Band gaps of crystals that contain nitrogen

Below are the band gaps of 10 crystals that contain nitrogen. They were calculated with r2SCANh. The program was VASP 6.6.1. The structures used here were not relaxed with the same method. Their relaxation had been done with PBEsol. The formula of each crystal gives its mean atomic mass. No calculation is involved in that value.

| crystal | structure | band gap (eV) | mean atomic mass (u) |
|---|---|---|---|
| Al2InN3 | P3m1 | 2.272 | 35 |
| Sc3AlN4 | P-43m | 3.759 | 27 |
| ScAlInN3 | P3m1 | 2.851 | 38 |
| Y3Al2InN6 | P31m | 2.259 | 43 |
| CsRbY2Cd2N4 | P222 | 1.141 | 68 |
| K6Br3N | Fm-3m | 0.478 | 49 |
| ScAl2N3 | P3m1 | 4.115 | 23 |
| AlIn3N4 | P3m1 | 1.244 | 53 |
| AlN | WC type | 1.390 | 20 |
| Ga3AlN4 | P3m1 | 3.545 | 37 |

ScAl2N3 has the largest band gap in the table, at 4.115 eV. K6Br3N has the smallest, at 0.478 eV. Crystals with a higher mean atomic mass mostly have a smaller band gap. Ga3AlN4 and AlN go against this tendency. The mean atomic mass of Ga3AlN4 is higher, at 37 u against 20 u. Yet its band gap is larger, at 3.545 eV against 1.390 eV. Of the crystals in the table, 3 contain scandium. For these, the band gap averages 3.575 eV. For the rest, it averages 1.761 eV.